**Crystals of two elements compared by mean nearest-neighbour distance and density**

This table covers 10 crystals of two elements. Its columns hold the mean nearest-neighbour distance and density, which we obtain from EAM calculations in LAMMPS.

```
crystal  structure  mean nearest-neighbour distance (Å)  density (g/cm³)
Al3Cu2        Immm                                2.603             5.21
CoMo3         Immm                                2.627             9.62
Ni2Cu7       P-31m                                2.534             8.86
Fe4Co         R-3m                                2.463             8.09
Ag5Pt        P-3m1                                2.820            12.40
CoNi     CsCl type                                2.431             8.83
NiCu         P-3m1                                2.510             8.81
Ni3Pt       P4/mmm                                2.490            13.26
TaMo6         Fmmm                                2.729            11.29
Al5Cu         C2/m                                2.802             3.46
```

Here the mean nearest-neighbour distance gives no clear guide to the density.